### Point defects in crystals that contain aluminium: computed maximum atomic spin moment and gap between filled and empty levels

The following maximum atomic spin moment and gap between filled and empty levels of 20 point defects in crystals that contain aluminium were calculated with the unnamed plane-wave code at the HSE06 level. Structures used here come from an earlier relaxation with PBE.

| crystal | crystal structure | defect | max. spin moment of an atom (μB) | gap between filled and empty levels (eV) |
|---|---|---|---|---|
| AlGaAsP | I2_12_12_1 | Ge-doped, cell of 32 atoms | 0.2 | 0.0 |
| InAlN2 | Cm | Si-doped, cell of 36 atoms | 0.2 | 0.3 |
| Al3GaO6 | R3 | Al vacancy (site 3 of 3), cell of 69 atoms | 0.5 | 0.4 |
| ScAlMgO4 | R3m | Cd-doped, cell of 28 atoms | 0.3 | 0.4 |
| Al3As2P | Imm2 | As vacancy, cell of 29 atoms | 0.1 | 0.4 |
| Cr4AlCuS8 | F-43m | Mn-doped, cell of 28 atoms | 3.8 | 0.4 |
| YSc2Al2InN6 | P1 | Sc vacancy (site 2 of 2), cell of 35 atoms | 0.6 | 0.5 |
| Mg3AlGaO6 | R3m | Cl-doped, cell of 44 atoms | 0.1 | 0.6 |
| Al2InN3 | Cmc2_1 | In vacancy, cell of 47 atoms | 0.5 | 0.6 |
| GaAlP2 | R3m | Ga vacancy, cell of 27 atoms | 0.3 | 0.6 |
| Al2S3 | Cc | I-doped, cell of 30 atoms | 0.2 | 0.8 |
| ScAlN2 | Pmn2_1 | Sc vacancy, cell of 31 atoms | 0.6 | 0.8 |
| Y2AlGa2InN6 | P1 | Y vacancy (site 1 of 2), cell of 35 atoms | 0.6 | 0.9 |
| TaAlN2O | Cc | N vacancy (next to 1 Al and 2 Ta), cell of 39 atoms | 0.1 | 1.0 |
| GaAlN2 | Cm | Ga interstitial, cell of 49 atoms | 0.1 | 1.1 |
| Zn2Al3InO8 | Cm | Au-doped, cell of 28 atoms | 0.3 | 1.5 |
| AlGa2B2N5 | Imm2 | C-doped, cell of 50 atoms | 0.3 | 1.8 |
| ScAlO3 | R32 | P-doped, cell of 40 atoms | 0.3 | 1.8 |
| AlN | P6_3/mmc | N interstitial, cell of 49 atoms | 0.2 | 2.0 |
| MnAlO3 | P-1 | O vacancy (site 3 of 3), cell of 29 atoms | 3.8 | 2.2 |

The gap between filled and empty levels ranges from 0.0 eV for Ge-doped AlGaAsP to 2.2 eV for the O vacancy in MnAlO3. In this set, maximum atomic spin moments and gaps between filled and empty levels vary without any clear connection. Averaged over the 3 crystals that contain phosphorus, the gap between filled and empty levels is 0.3 eV, compared with 1.0 eV for the rest.